For 13 crystals of space group P3m1 that contain phosphorus we computed the lattice parameter a, Poisson's ratio, Debye temperature and elastic constant C12 with MACE-MPA-0 in MACE, and the results are collected in the table.

| crystal | a (Å) | Poisson's ratio | elastic Debye temperature (K) | C12 (GPa) |
|---|---|---|---|---|
| AlGa2As2P | 4.00 | 0.28 | 354 | 52.3 |
| Al3As2P | 3.98 | 0.31 | 401 | 62.9 |
| CaZn2AsP | 4.12 | 0.28 | 321 | 39.2 |
| GaIn2AsP2 | 4.18 | 0.31 | 271 | 44.6 |
| In2BP3 | 3.91 | 0.37 | 257 | 61.3 |
| AlGaBP3 | 3.68 | 0.32 | 446 | 69.6 |
| Ga4In4As5P3 | 4.16 | 0.30 | 265 | 45.5 |
| AlIn2P2N | 3.90 | 0.32 | 336 | 56.7 |
| Al2In4Sb3P3 | 4.35 | 0.32 | 238 | 39.6 |
| GaAlP2 | 3.90 | 0.29 | 449 | 64.5 |
| CrCoAsP | 3.32 | 0.29 | 399 | 77.6 |
| Al2Ga6As7P | 4.03 | 0.30 | 316 | 55.1 |
| Sc2AlGaP4 | 3.99 | 0.36 | 324 | 44.2 |

There is a tendency in the table: a larger lattice parameter a mostly comes with a lower elastic constant C12. Compare Al3As2P with AlIn2P2N. Although Al3As2P has a larger lattice parameter a (3.98 Å versus 3.90 Å), its elastic constant C12 is higher (62.9 GPa versus 56.7 GPa).

Bear in mind that these calculations say nothing about whether every crystal here can be made, and some are known only on paper.